Calculated substitution energy and change in volume per atom for germanium-doped crystals

The numbers below are calculated, not measured. They give substitution energy and change in volume per atom for 10 germanium-doped crystals, from MACE-MPA-0 runs in MACE 0.3.16.

\begin{tabular}{lrrrr}
\hline
crystal & crystal structure & defect & substitution energy (eV) & change in volume (\%) \\
\hline
ZnSnAs2 & I-42d & Ge-doped, cell of 32 atoms & 0.69 & 0.0 \\
InN & wurtzite & Ge-doped, cell of 36 atoms & -0.13 & -2.0 \\
AlBN2 & P-4m2 & Ge-doped, −1\% biaxial strain in the (001) plane, cell of 32 atoms & 3.00 & 0.1 \\
Hf2TiCN2 & P3m1 & Ge-doped, cell of 24 atoms & 3.76 & 4.6 \\
ScGaN2 & R-3m & Ge-doped, cell of 28 atoms & 1.52 & 0.1 \\
ZnCuAgSnSe4 & I-4 & Ge-doped, cell of 32 atoms & 0.42 & -1.3 \\
SiO2 & P4\_12\_12 & Ge-doped, cell of 24 atoms & 3.67 & 0.3 \\
SiSnC2 & P3m1 & Ge-doped, cell of 36 atoms & 0.96 & 0.8 \\
GaIn2Te2Se & P3m1 & Ge-doped, cell of 24 atoms & 0.37 & 0.5 \\
In4SbP3 & P-43m & Ge-doped, cell of 32 atoms & 0.19 & -1.2 \\
\hline
\end{tabular}

Change in volume per atom and substitution energy tend to go together. Where the change in volume per atom is larger, the substitution energy is usually higher too. The trend breaks for Ge-doped GaIn2Te2Se and Ge-doped AlBN2. Their changes in volume per atom are 0.5 % and 0.1 %, their substitution energies 0.37 eV and 3.00 eV. So Ge-doped GaIn2Te2Se has the larger change in volume per atom but a lower substitution energy. Of these crystals, 3 contain indium. Their mean change in volume per atom is −0.9 %, against 0.7 % for the rest. Ge-doped Hf2TiCN2 has the largest change in volume per atom, at 4.6 %. Ge-doped InN has the smallest, at −2.0 %. All defects here are neutral, and the energies refer to exchange of atoms with the pure elements.